### A comparison of crystals that contain aluminium by band gaps

For this report I calculated the band gaps of 6 crystals that contain aluminium with PBE+rVV10L, using VASP, and the results are collected in the table. Before these calculations, I had relaxed the crystal structures with LDA. I added the mean atomic mass for comparison. It is taken from the formula and is not an output of the calculations.

```
crystal	structure	band gap (eV)	mean atomic mass (u)
AlCo2Pb2	P-3m1	0.00	111.85
AlInAsP	R3m	0.90	61.92
VAlFeCo	F-43m	0.00	48.18
LaLuAl2O6	I-42m	3.86	46.38
LuYAl2O6	I-42m	3.80	41.38
LuScAl2O6	I-42m	3.05	36.99
```

Averaged over the 3 crystals that contain oxygen, the band gap is 3.57 eV. For the remaining crystals the average is 0.30 eV. In general I found that a higher mean atomic mass goes together with a smaller band gap, but not in every case. An example that breaks the pattern is LaLuAl2O6 compared with LuScAl2O6. Its mean atomic mass (46.38 u) is higher than that of LuScAl2O6 (36.99 u), and still its band gap (3.86 eV) is larger than the 3.05 eV of LuScAl2O6.